The values in the table are not measured but calculated: maximum gap near the Fermi level and change in volume per atom for 9 point defects in crystals that contain phosphorus, obtained with LDA in VASP 6.6.1.

| crystal | crystal structure | defect | max. gap near the Fermi level (eV) | change in volume (%) |
|---|---|---|---|---|
| Al2GaP3 | P3m1 | Zn-doped, cell of 24 atoms | 1.237 | -0.326 |
| AlGa4As3P2 | R3m | Ge-doped, cell of 30 atoms | 0.580 | 0.054 |
| Ca4P2O | Fmmm | F-doped, +1.5% biaxial strain in the (110) plane, cell of 35 atoms | 1.227 | 0.050 |
| Ga3As2P | P3m1 | Se-doped, cell of 36 atoms | 0.683 | 1.359 |
| Al4AsP3 | Pm | 12.5% Zn | 1.463 | -0.720 |
| ZnGeP2 | I-42d | Ga-doped, cell of 32 atoms | 1.046 | -0.111 |
| Mg3P2 | Ia-3 | Te-doped, cell of 40 atoms | 1.539 | 1.663 |
| InP | wurtzite | Si-doped, cell of 36 atoms | 0.572 | -0.996 |
| ZnSnP2 | I-42d | Au-doped, cell of 32 atoms | 0.479 | 0.449 |

The maximum gap near the Fermi level ranges from 0.479 eV for Au-doped ZnSnP2 up to 1.539 eV for Te-doped Mg3P2. The maximum gap near the Fermi level does not follow the change in volume per atom in any clear way for these crystals.